**Crystals that contain germanium and their mean nearest-neighbour distance and formation energy**

For this table we took 11 crystals that contain germanium and ran PET-OMat-S calculations in UPET to get their mean nearest-neighbour distance and formation energy.

| crystal | mean nearest-neighbour distance (Å) | formation energy (eV/atom) |
|---|---|---|
| Si5Ge4Sn3C4 (Pm) | 2.1190 | 0.391 |
| VZn2Ge2 (Imm2) | 2.4677 | 0.119 |
| NbGe3 (I4/mmm) | 2.7577 | 0.119 |
| Ge2Sn (Imm2) | 2.5661 | 0.034 |
| SiGe (R-3m) | 2.3932 | 0.019 |
| Si5Ge (C2/m) | 2.3727 | 0.019 |
| MnGe2 (I4/mcm) | 2.5410 | -0.067 |
| NiPtGe3 (P3m1) | 2.5011 | -0.148 |
| NiPtSiGe (P2_1/m) | 2.3896 | -0.474 |
| LaCu2Ge2 (I4/mmm) | 2.6273 | -0.568 |
| Si2GeN4 (P1) | 1.7559 | -0.807 |

The formation energies and mean nearest-neighbour distances in the table did not line up in any clear way. NbGe3 stood out with the largest mean nearest-neighbour distance of the set, 2.7577 Å, and Si2GeN4 with the smallest mean nearest-neighbour distance, 1.7559 Å.